Each row gives the calculated lattice parameter a and band gap of one of 7 crystals of space group Fm-3m that contain oxygen (rSCAN, VASP).

| crystal | a (Å) | band gap (eV) |
|---|---|---|
| Li2NbVO6 | 7.6599 | 0.8 |
| Na2NbVO6 | 7.6942 | 0.8 |
| K2NbVO6 | 7.8143 | 0.8 |
| Rb2NbVO6 | 7.9211 | 0.8 |
| Rb2NbSbO6 | 8.0736 | 2.5 |
| Ca2ZrSnO6 | 8.1224 | 4.5 |
| BaSrHf2O6 | 8.2606 | 4.3 |

BaSrHf2O6 has the largest lattice parameter a in the table, 8.2606 Å, and Li2NbVO6 the smallest, 7.6599 Å. Where the band gap is larger, the lattice parameter a tends to be larger too. Compare Ca2ZrSnO6 and BaSrHf2O6: the band gap is 4.5 eV against 4.3 eV, so larger for Ca2ZrSnO6, but the lattice parameter a of Ca2ZrSnO6, 8.1224 Å, is smaller than the 8.2606 Å of BaSrHf2O6. Averaged over the 4 crystals that contain vanadium, the lattice parameter a is 7.7724 Å, against 8.1522 Å for the remainder.